## Films with (110) faces: surface energy and mean nearest-neighbour distance

Calculations with PET-OMat-S in UPET 0.3.1 gave surface energy and mean nearest-neighbour distance for 14 films with (110) faces. The results are listed below.

\begin{tabular}{lrrrr}
\hline
crystal & crystal structure & film & surface energy (J/m²) & mean nearest-neighbour distance (Å) \\
\hline
NiCu(110) & P4/mmm & 5.3 Å & 2.04 & 2.4640 \\
Fe3Co(110) & Fm-3m & 8.0 Å & 2.45 & 2.4316 \\
Ni(110) & fcc & 11.2 Å & 2.45 & 2.4200 \\
Ni4Mo(110) & I4/m & 8.1 Å & 2.56 & 2.4809 \\
In2Ir(110) & antifluorite & 4.5 Å & 0.91 & 2.6782 \\
Co(110) & fcc & 12.4 Å & 2.50 & 2.4243 \\
Cs3K2Cl5(110) & P4/mmm & 8.6 Å & 0.13 & 3.3908 \\
CrRu2Si(110) & Heusler & 8.3 Å & 2.37 & 2.5006 \\
PbS(110) & rock salt & 10.6 Å & 0.47 & 2.8782 \\
AlRu(110) & CsCl type & 4.2 Å & 2.23 & 2.5622 \\
YAlSi(110) & Cmcm & 7.5 Å & 1.34 & 2.6999 \\
MgNiBi(110) & half-Heusler & 11.1 Å & 0.79 & 2.6331 \\
NbNiSi(110) & half-Heusler & 6.0 Å & 1.87 & 2.3965 \\
Si(110) & I4\_1/amd & 6.8 Å & 1.08 & 2.4368 \\
\hline
\end{tabular}

A higher surface energy mostly goes with a smaller mean nearest-neighbour distance. Ni4Mo(110) and NbNiSi(110) break the trend. The surface energy is higher for Ni4Mo(110) (2.56 J/m²) than for NbNiSi(110) (1.87 J/m²). The mean nearest-neighbour distance is larger for Ni4Mo(110) (2.4809 Å) than for NbNiSi(110) (2.3965 Å).